The table lists the work function and density of states near the Fermi level of 10 films that contain molybdenum, calculated with optB86b-vdW in VASP 6.6.1. The structures used here come from an earlier relaxation with PBE.

\begin{tabular}{lrrrr}
\hline
crystal & crystal structure & film & work function (eV) & DOS within 0.2 eV of the Fermi level (states/eV per atom) \\
\hline
FeReMo(001) & – & 13 Å, Re at the surface & 5.473 & 1.035 \\
FeMo2(001) & – & 13 Å, Mo at the surface & 5.119 & 0.936 \\
WMoSi2As2(100) & – & 8 Å, As at the surface & 4.936 & 0.745 \\
W2MoSi6(100) & C2/m & 17.8 Å & 4.913 & 0.258 \\
MoP(11-20) & WC type & 6.5 Å & 4.761 & 0.788 \\
WMoSi4(100) & – & 8 Å, Si at the surface & 4.647 & 0.544 \\
WMoSi2Ge2(100) & – & 8 Å, Ge at the surface & 4.601 & 0.573 \\
HfMo(010) & Cmmm & 12.3 Å & 4.184 & 1.026 \\
TiMo(100) & Cmmm & 11.1 Å & 3.893 & 1.380 \\
Al2WMoSi2(100) & – & 8 Å, Al at the surface & 3.452 & 0.762 \\
\hline
\end{tabular}

Work function and density of states near the Fermi level show no consistent trend with respect to each other here. Crystals that contain silicon, 5 in total, average 0.576 states/eV per atom in density of states near the Fermi level. The remaining crystals average 1.033 states/eV per atom. A similar work function does not imply a similar density of states near the Fermi level: WMoSi2As2(100) has 4.936 eV and 0.745 states/eV per atom, W2MoSi6(100) has 4.913 eV and 0.258 states/eV per atom.